Each of the 9 bismuth-doped crystals that contain selenium in the table was calculated with r2SCAN+D3(BJ) using the unnamed code, and the columns give their change in volume per atom, density of states near the Fermi level and substitution energy.

| crystal | crystal structure | defect | change in volume (%) | DOS within 0.4 eV of the Fermi level (states/eV per atom) | substitution energy (eV) |
|---|---|---|---|---|---|
| ZrSnSe2S2 | P2/m | Bi-doped, cell of 24 atoms | 0.803 | 0.172 | 1.620 |
| Ta2Sn3Se10 | C2/m | Bi-doped, cell of 30 atoms | 1.311 | 0.248 | 0.696 |
| HfPtTe2Se2 | P3m1 | Bi-doped, cell of 24 atoms | -1.397 | 0.286 | 0.589 |
| W2Mo2Te7Se | Pm | Bi-doped, cell of 24 atoms | -1.125 | 0.315 | 1.140 |
| W2Mo2Te5Se3 | Pm | Bi-doped, cell of 24 atoms | -0.442 | 0.333 | 1.229 |
| Nb2Sn2SeS7 | P3m1 | Bi-doped, cell of 36 atoms | 3.007 | 0.342 | 2.979 |
| Zr3TiTe7Se | P3m1 | Bi-doped, cell of 36 atoms | -0.815 | 0.415 | 1.658 |
| NbWSe4 | P-6m2 | Bi-doped, cell of 24 atoms | 5.591 | 0.492 | 3.985 |
| TaSe2 | P-6m2 | Bi-doped, cell of 36 atoms | 0.750 | 0.650 | 2.401 |

The highest density of states near the Fermi level in the table belongs to Bi-doped TaSe2 (0.650 states/eV per atom), the lowest to Bi-doped ZrSnSe2S2 (0.172 states/eV per atom). On the whole, the density of states near the Fermi level is higher where the substitution energy is higher.

The trend does not hold for Bi-doped ZrSnSe2S2 and Bi-doped HfPtTe2Se2. With 1.620 eV, Bi-doped ZrSnSe2S2 has the higher substitution energy (against 0.589 eV for Bi-doped HfPtTe2Se2), but its density of states near the Fermi level is lower: 0.172 states/eV per atom against 0.286 states/eV per atom. Taking the 3 crystals that contain tin as one group and the rest as another, the mean density of states near the Fermi level comes to 0.254 states/eV per atom and 0.415 states/eV per atom. We treat the defects as neutral and give their energies for the exchange of atoms with the pure elements.